Minimum direct gap and ionisation energy: films that contain gallium

This table holds calculated minimum direct gap and ionisation energy for 7 films that contain gallium. The method is LDA, and the program is Quantum ESPRESSO.

| crystal | crystal structure | film | minimum direct gap (eV) | ionisation energy (eV) |
|---|---|---|---|---|
| AlGaO3(001) | C2/m | 5.5 Å | 2.40 | 7.318 |
| Al2Ga3P5(010) | Cm | 3.8 Å | 2.05 | 5.910 |
| GaAlP2(11-20) | P3m1 | 11.5 Å | 1.66 | 5.721 |
| AlGa4P5(11-20) | R3m | 7.6 Å | 1.51 | 5.593 |
| Ga2InSbAs2(11-20) | P3m1 | 4.2 Å | 1.51 | 5.225 |
| GaIn2AsP2(010) | Imm2 | 12.2 Å | 0.84 | 5.130 |
| Ga2SbP(11-20) | – | 8 Å, Sb at the surface | 1.15 | 5.045 |

- Crystals with a larger minimum direct gap mostly have a higher ionisation energy too.
- GaIn2AsP2(010) and Ga2SbP(11-20) are one counterexample. The minimum direct gap of Ga2SbP(11-20) (1.15 eV) is larger than that of GaIn2AsP2(010) (0.84 eV), but the ionisation energy of Ga2SbP(11-20) (5.045 eV) is lower than that of GaIn2AsP2(010) (5.130 eV).
- If we group by whether the crystals contain aluminium, the 4 that do average 1.90 eV in minimum direct gap, and the others 1.17 eV.
- The minimum direct gap ranges from 0.84 eV for GaIn2AsP2(010) up to 2.40 eV for AlGaO3(001).